Calculated band gap, mean nearest-neighbour distance and formation energy of 20 crystals that contain fluorine are collected in the table. All values were obtained with LDA in the unnamed plane-wave code.

| crystal | band gap (eV) | mean nearest-neighbour distance (Å) | formation energy (eV/atom) |
|---|---|---|---|
| Cu2Ag2PF (P4mm) | 0.00 | 2.23 | −0.24 |
| Ga2In2As3F3 (R3) | 0.00 | 2.27 | −0.87 |
| Ga2In2P3F3 (R3) | 0.00 | 2.22 | −0.89 |
| Ga2In2Sb3F3 (R3) | 0.00 | 2.38 | −0.91 |
| Ga2In2Bi3F3 (R3) | 0.00 | 2.40 | −0.91 |
| Ga2In2N3F3 (R3) | 0.76 | 1.96 | −1.21 |
| CuRhF8 (Imm2) | 0.00 | 1.80 | −1.46 |
| RbAgF3 (cubic perovskite) | 0.00 | 2.30 | −2.03 |
| Tl4GeSnF12 (P-3m1) | 4.01 | 2.09 | −2.38 |
| VTl4SnF12 (P-3m1) | 0.00 | 2.10 | −2.47 |
| TiTl4SnF12 (P-3m1) | 3.57 | 2.11 | −2.64 |
| HfTl4SnF12 (P-3m1) | 4.08 | 2.15 | −2.71 |
| La2I3F3 (Amm2) | 1.90 | 2.65 | −2.96 |
| Zr2HfWF12 (R-3m) | 0.00 | 2.02 | −3.13 |
| CaSnF6 (Fm-3m) | 5.75 | 1.99 | −3.25 |
| CaSiF6 (Fm-3m) | 7.44 | 1.75 | −3.76 |
| CaTiF6 (Fm-3m) | 4.98 | 1.89 | −3.85 |
| CaZrF6 (Fm-3m) | 7.10 | 2.02 | −4.03 |
| CaHfF6 (Fm-3m) | 7.37 | 2.01 | −4.05 |
| CaF2 (fluorite) | 7.38 | 2.31 | −4.22 |

Cu2Ag2PF has the highest formation energy in the table, and CaF2 has the lowest formation energy. The band gap mostly decreases as the formation energy increases. Compared with Zr2HfWF12, Ga2In2N3F3 has a higher formation energy (−1.21 eV/atom against −3.13 eV/atom) but a larger band gap (0.76 eV against 0.00 eV), contrary to the trend. The mean formation energy is −3.86 eV/atom among the 6 crystals that contain calcium and −1.77 eV/atom among the rest.